**Calculated mean nearest-neighbour distance, band gap, effective electron mass and formation energy for crystals that contain titanium**

Below are mean nearest-neighbour distance, band gap, effective electron mass and formation energy of 7 crystals that contain titanium. All values were calculated with r2SCAN+D3(BJ)-ATM using the unnamed plane-wave code.

| crystal | structure | mean nearest-neighbour distance (Å) | band gap (eV) | electron mass (mₑ) | formation energy (eV/atom) |
|---|---|---|---|---|---|
| Ti3Br5ClF6 | C2 | 2.11 | 0.9 | 1.50 | -2.59 |
| TiSiC2 | R3m | 1.93 | 1.6 | 0.71 | -0.24 |
| BaTiAl2O6 | R32 | 1.92 | 1.9 | 1.08 | -2.98 |
| TiSiO4 | P-42_1m | 1.80 | 2.0 | 2.29 | -3.06 |
| Ba3Ti2SnO9 | Cmmm | 2.15 | 2.7 | 2.15 | -3.14 |
| MgZrTiO5 | Cmc2_1 | 1.94 | 3.8 | 2.47 | -3.40 |
| TiSiO4 | F-43m | 1.65 | 4.6 | 3.77 | -3.08 |

Crystals with a larger band gap mostly have a larger effective electron mass as well. The trend breaks for TiSiC2 and Ti3Br5ClF6. Although the band gap of TiSiC2 is larger, at 1.6 eV against 0.9 eV, its effective electron mass of 0.71 mₑ is smaller than the 1.50 mₑ of Ti3Br5ClF6.